Results for films with (100) faces that contain silicon: density of states near the Fermi level and work function

In this table you will find 10 films with (100) faces that contain silicon. I computed their density of states near the Fermi level and work function with r2SCAN, running GPAW. The geometries used here come from an earlier relaxation with PBEsol, which is a different method.

| crystal | crystal structure | film | DOS within 0.2 eV of the Fermi level (states/eV per atom) | work function (eV) |
|---|---|---|---|---|
| Nb3Si3SnAs2(100) | – | 10 Å, Sn at the surface | 0.5 | 4.5 |
| CoNiSi4(100) | P4/nmm | 7.5 Å | 0.4 | 5.1 |
| W2Mo3Si10(100) | – | 8 Å, W at the surface | 0.5 | 5.0 |
| WSiGe(100) | I4mm | 9.8 Å | 0.6 | 4.9 |
| HfMoSi(100) | Pnma | 10.4 Å | 0.6 | 3.3 |
| WMoSi2Ge2(100) | C2/m | 16.0 Å | 0.3 | 4.6 |
| CaSi(100) | – | 11 Å, Ca at the surface | 0.4 | 3.6 |
| WMoSi4(100) | Cmmm | 9.0 Å | 0.4 | 4.2 |
| HfTiNi2Si4(100) | – | 8 Å, Hf at the surface | 0.3 | 4.1 |
| TaWSi4(100) | C2/m | 12.0 Å | 0.5 | 4.3 |

If we sort the table by work function, HfMoSi(100) comes at one end with 3.3 eV and CoNiSi4(100) at the other with 5.1 eV. Knowing the work function of a crystal in this table tells us little about its density of states near the Fermi level.